Young's modulus, Poisson's ratio, maximum zone-centre phonon frequency without LO shift and bulk modulus of crystals of three elements

For 15 crystals of three elements, I calculated Young's modulus, Poisson's ratio, maximum zone-centre phonon frequency without LO shift and bulk modulus with PET-OMAD-S in UPET, and the table collects them.

| crystal | Young's modulus (GPa) | Poisson's ratio | max. phonon at Γ, no LO shift (cm⁻¹) | bulk modulus (GPa) |
|---|---|---|---|---|
| Mg4PCl5 (P-62m) | 30.67 | 0.3571 | 380.2 | 35.8 |
| TiCdP2 (R3m) | 39.91 | 0.3413 | 400.5 | 41.9 |
| InAgSn (P3m1) | 32.24 | 0.4082 | 137.6 | 58.5 |
| Zn4BeS5 (I-4m2) | 98.69 | 0.2919 | 562.2 | 79.1 |
| ScCuSn (half-Heusler) | 132.13 | 0.2324 | 230.7 | 82.3 |
| CuPdSb2 (P-3m1) | 80.52 | 0.3609 | 219.6 | 96.5 |
| Zr2Al3Ga3 (I-4m2) | 168.97 | 0.2109 | 322.1 | 97.4 |
| Si6SnC3 (Cm) | 162.47 | 0.2826 | 913.5 | 124.6 |
| Ti10SiGe5 (Amm2) | 180.92 | 0.2680 | 398.8 | 130.0 |
| CdSnO3 (R-3) | 112.59 | 0.3649 | 588.2 | 138.9 |
| HfNb3Si4 (Pm) | 244.18 | 0.2541 | 427.9 | 165.5 |
| Ta2Si3Ge (Amm2) | 261.73 | 0.2403 | 324.8 | 168.0 |
| Y3Sc4N7 (C2/m) | 325.23 | 0.1929 | 629.8 | 176.5 |
| GaInO3 (P6_3/mmc) | 199.05 | 0.3144 | 643.2 | 178.7 |
| Zr2Nb3N5 (R-3m) | 326.89 | 0.2928 | 554.0 | 263.0 |

Crystals with a higher Poisson's ratio mostly have a lower Young's modulus, though not in every case. Compare Zr2Nb3N5 with ScCuSn: Zr2Nb3N5 has the higher Poisson's ratio, 0.2928 against 0.2324, while its Young's modulus of 326.89 GPa is higher than the 132.13 GPa of ScCuSn. CdSnO3 and TiCdP2 break the pattern as well. The Poisson's ratio of CdSnO3 is higher, at 0.3649 compared with 0.3413, but its Young's modulus (112.59 GPa) is higher than that of TiCdP2 (39.91 GPa).